# Crystals that contain gallium: calculated shear modulus and mean nearest-neighbour distance

I calculated the shear modulus and mean nearest-neighbour distance of 11 crystals that contain gallium with MACE-MPA-0, using MACE 0.3.16, and collect the results in the table below. Unlike the other columns, the mean atomic mass is not a result of the calculations but is fixed by the formula.

```
crystal        structure  shear modulus (GPa)  mean nearest-neighbour distance (Å)  mean atomic mass (u)
Al2GaIn3Sb6         P31m                20.94                               2.7272                   100
GaInSb2           Pmn2_1                21.32                               2.7253                   107
LaGaInNi            Cmmm                35.11                               2.6840                    96
GaInAs2               Cm                24.37                               2.5567                    84
Mn3Ga2Co3           R-3m                48.68                               2.4779                    60
Al2Ga2InAs2P3         Cm                37.90                               2.4192                    55
YGaN2             P4/mmm                87.16                               2.3140                    47
YSc3AlGaN6            C2                54.50                               2.1251                    34
Sc2AlGaIn2N6          Cm                52.41                               2.0274                    42
Al2Ga3InN6         P-4m2                89.04                               1.9569                    38
MgGa2O4             Imma                84.83                               1.9322                    33
```

The calculated shear modulus is lowest for Al2GaIn3Sb6, with 20.94 GPa, and highest for Al2Ga3InN6, with 89.04 GPa. I observe a general tendency for the shear modulus to be lower in crystals whose mean nearest-neighbour distance is larger, with some exceptions. I find a departure from this tendency in YGaN2 and Sc2AlGaIn2N6. The mean nearest-neighbour distance is 2.3140 Å for YGaN2 and 2.0274 Å for Sc2AlGaIn2N6, so it is larger for YGaN2, yet the shear modulus of YGaN2, 87.16 GPa, is higher than the 52.41 GPa of Sc2AlGaIn2N6.